**Crystals that contain aluminium: minimum direct gap, mean nearest-neighbour distance and density**

We calculated the minimum direct gap, mean nearest-neighbour distance and density of 10 crystals that contain aluminium with optB88-vdW, using CP2K 2026.2. The values are collected below. The column for mean atomic mass is taken from the formula of each crystal rather than calculated.

```
crystal,structure,minimum direct gap (eV),mean atomic mass (u),mean nearest-neighbour distance (Å),density (g/cm³)
AlBN2,Cmm2,2.569,16.5,1.5391,2.3
AlBPN,P-6m2,0.927,20.7,1.8265,2.1
AlB7P8,Pmm2,0.663,21.9,1.8915,2.1
AlPS4,I-4,2.407,31.0,2.1120,2.3
AlGa2N3,Immm,0.984,34.7,2.0880,6.1
Al2CdS4,spinel,2.457,42.1,2.4578,3.5
InAlN2,P-4m2,1.046,42.5,1.9886,5.4
Al3As2P,I-4m2,2.027,43.6,2.4389,3.2
Al2GaAs3,I-4m2,1.072,58.1,2.4845,4.1
Cs2AlAgCl6,Fm-3m,2.293,61.3,2.6551,3.8
```

The mean nearest-neighbour distance is largest for Cs2AlAgCl6 and smallest for AlBN2, with values of 2.6551 Å and 1.5391 Å. Sorting by mean atomic mass roughly sorts by mean nearest-neighbour distance too: a higher mean atomic mass mostly goes with a larger mean nearest-neighbour distance. An exception appears with InAlN2, whose mean atomic mass of 42.5 u exceeds that of AlPS4 (31.0 u). Its mean nearest-neighbour distance, 1.9886 Å, is nevertheless smaller than that of AlPS4, 2.1120 Å.